### Crystals of two elements and their Fermi velocity and density of states near the Fermi level

This table covers 8 crystals of two elements. It shows the Fermi velocity and density of states near the Fermi level of each. The values were computed with LDA, using FLEUR. The structures used here come from a relaxation with PBEsol.

| crystal | mean Fermi velocity (×10⁵ m/s) | DOS within 0.2 eV of the Fermi level (states/eV per atom) |
|---|---|---|
| LuAu (CsCl type) | 7.0 | 0.48 |
| RuMo (Pmma) | 3.6 | 1.22 |
| Mn3Al (I4/mmm) | 2.4 | 1.11 |
| Fe2Co (Fmmm) | 3.0 | 1.11 |
| TaRu (P4/mmm) | 5.0 | 0.99 |
| LaTe (rock salt) | 6.3 | 0.70 |
| NiSi2 (fluorite) | 6.8 | 0.30 |
| InSi (I-4m2) | 10.5 | 0.47 |

Of all crystals here, InSi has the highest Fermi velocity. Its value is 10.5 ×10⁵ m/s. The lowest Fermi velocity is that of Mn3Al, at 2.4 ×10⁵ m/s. Crystals with a higher density of states near the Fermi level mostly have a lower Fermi velocity. This is a tendency, not a strict rule. An exception: RuMo has a density of states near the Fermi level of 1.22 states/eV per atom, above the 1.11 states/eV per atom of Mn3Al. Its Fermi velocity, 3.6 ×10⁵ m/s, is higher than the 2.4 ×10⁵ m/s of Mn3Al.